Calculations with r2SCAN+rVV10 in VASP were carried out for 9 sheets that contain iodine, and the resulting electron affinity, band gap and ionisation energy are collected below. Relaxation of the structures had been carried out beforehand with PBE+D3(BJ).

```
crystal          form  electron affinity (eV)  band gap (eV)  ionisation energy (eV)
InAgI4       2 layers                     5.0            0.8                     5.8
SbAsI6   single layer                     3.9            2.3                     6.2
BiI3         4 layers                     3.9            2.7                     6.6
SbI3         3 layers                     3.9            2.3                     6.2
BiSbI6       3 layers                     3.9            2.4                     6.3
AgI          3 layers                     3.9            1.9                     5.8
CdGeI4       3 layers                     3.9            2.2                     6.1
AuI          2 layers                     3.3            1.7                     5.1
Li4I2O   single layer                     1.1            5.2                     6.3
```

Of the crystals listed, Li4I2O has the largest band gap, at 5.2 eV, and InAgI4 the smallest, at 0.8 eV. A general tendency is seen: as the ionisation energy becomes higher, the band gap mostly becomes larger too. The tendency does not hold for InAgI4 compared with AuI. With ionisation energy values of 5.8 eV and 5.1 eV, their band gaps are 0.8 eV and 1.7 eV, so the band gap of InAgI4 is smaller.